Calculations with LAK in VASP 6.6.1 give the minimum direct gaps shown here. The set holds 7 crystals that contain selenium. The geometry was not relaxed here. That step used rVV10 beforehand. The calculations do not give the mean atomic mass. It follows directly from the formula.

```
crystal    structure  mean atomic mass (u)  minimum direct gap (eV)
Pb2SeO         P-4m2                   127                    0.448
WMoTe2Se2      P-6m2                   115                    0.630
W3MoSe8        P-6m2                   107                    1.253
SnSe            Pnma                    99                    1.379
WSe2        P6_3/mmc                   114                    1.573
WSe2             R3m                   114                    1.653
Ge2SeS        Pmc2_1                    64                    1.661
```

Crystals with a larger minimum direct gap mostly have a lower mean atomic mass. The trend is not strict. Not every crystal fits. WSe2 (R3m) has a larger minimum direct gap than SnSe (1.653 eV against 1.379 eV), but a higher mean atomic mass (114 u against 99 u).